## Densities of states near the Fermi level for a set of crystals that contain molybdenum

We calculated the densities of states near the Fermi level of 16 crystals that contain molybdenum with LDA (VWN), using FLEUR MaX-R8.1, and collected the results in the table below. The crystal structures used here had been relaxed beforehand with r2SCAN. We list the mean atomic mass for reference. It is taken from the formula rather than computed.

| crystal | mean atomic mass (u) | DOS within 0.2 eV of the Fermi level (states/eV per atom) |
|---|---|---|
| TaPt6Mo (P-6m2) | 181 | 0.55 |
| W5Mo2 (Fmmm) | 159 | 0.55 |
| WMo (Cmm2) | 140 | 0.58 |
| PtMo3 (Pm-3n) | 121 | 1.06 |
| TaRh6Mo (P-6m2) | 112 | 0.72 |
| Ag4Mo (I4/m) | 105 | 0.67 |
| NbRuMo2 (F-43m) | 96 | 1.00 |
| Nb2Mo (I4/mmm) | 94 | 0.90 |
| Ta2WMoN4 (P3m1) | 87 | 0.31 |
| TaMoCN (R3m) | 76 | 0.36 |
| ZrTi2MoGe4 (C2/m) | 72 | 0.55 |
| Ti2Mo (I4/mmm) | 64 | 1.67 |
| TiCo6Mo (P-6m2) | 62 | 0.96 |
| HfTiMo2C4 (C2/m) | 58 | 0.34 |
| RuMoN2 (R-3m) | 56 | 0.71 |
| TiMoCN (R3m) | 42 | 0.40 |

The density of states near the Fermi level does not follow the mean atomic mass in any obvious way here. The highest density of states near the Fermi level in the table belongs to Ti2Mo (1.67 states/eV per atom), and the lowest to Ta2WMoN4 (0.31 states/eV per atom). The 3 crystals that contain carbon have a mean density of states near the Fermi level of 0.37 states/eV per atom, compared with 0.79 states/eV per atom for the others.